Table of maximum atomic spin moments for crystals that contain oxygen

The table lists the maximum atomic spin moments of 13 crystals that contain oxygen, calculated with rVV10 in VASP. The geometries come from an earlier relaxation with PBE. The column of mean atomic mass follows from the chemical formula and was not calculated.

```
crystal             mean atomic mass (u)  max. spin moment of an atom (μB)
ZnCuO2 (P3m1)                       40.2                             0.001
TiNbPb2O6 (P4/mmm)                  65.1                             0.052
GaInCuO4 (R3m)                      44.6                             0.623
TiRuO4 (Cmmm)                       35.5                             1.032
HfTiV2O8 (P2)                       38.0                             1.055
Sr2Ni2O5 (P4/mmm)                   41.4                             1.144
ZrTi2RuO8 (Immm)                    34.7                             1.369
HfV2WO8 (P2)                        49.4                             1.788
MnPtO4 (Cmmm)                       52.3                             2.625
TiMnO4 (Cmmm)                       27.8                             2.647
Sr2Fe2O5 (P4/mmm)                   40.8                             3.220
MnMoO4 (Cmmm)                       35.8                             3.340
GaInFeO4 (R3m)                      43.5                             3.637
```

The maximum atomic spin moment does not follow the mean atomic mass in any recognisable way within this table. A nearly equal mean atomic mass, 41.4 u for Sr2Ni2O5 and 40.8 u for Sr2Fe2O5, does not mean a similar maximum atomic spin moment. The values are 1.144 μB and 3.220 μB.